The ionisation energy, surface energy and electron affinity of films with (100) faces that contain nitrogen

For 10 films with (100) faces that contain nitrogen, the following table gives the ionisation energy, surface energy and electron affinity as calculated with PBE in Quantum ESPRESSO.

| crystal | crystal structure | film | ionisation energy (eV) | surface energy (J/m²) | electron affinity (eV) |
|---|---|---|---|---|---|
| Au4N3F3(100) | C2 | 13.4 Å | 5.879 | 0.52 | 5.8 |
| GaIn2N3(100) | Cmc2_1 | 10.4 Å | 5.165 | 1.37 | 4.7 |
| Al2GaInN4(100) | I-4 | 4.6 Å | 4.640 | 2.18 | 4.1 |
| YSc5N6(100) | C2/m | 13.8 Å | 3.775 | 1.32 | 3.7 |
| GaAlN2(100) | Pca2_1 | 8.2 Å | 5.627 | 1.83 | 3.6 |
| Sc5AlN6(100) | C2/m | 13.4 Å | 3.347 | 1.05 | 3.2 |
| Si2CN4(100) | Aea2 | 11.1 Å | 6.573 | 1.20 | 2.8 |
| Sc5GaN6(100) | C2/m | 6.8 Å | 3.470 | 1.08 | 2.8 |
| HfNF(100) | Pmn2_1 | 6.6 Å | 4.875 | 1.54 | 2.7 |
| La4Se3N2(100) | Pnnm | 14.4 Å | 3.239 | 0.95 | 2.7 |

The surface energy is highest for Al2GaInN4(100), at 2.18 J/m², and lowest for Au4N3F3(100), at 0.52 J/m². The table shows no clear relation between the surface energy and the ionisation energy.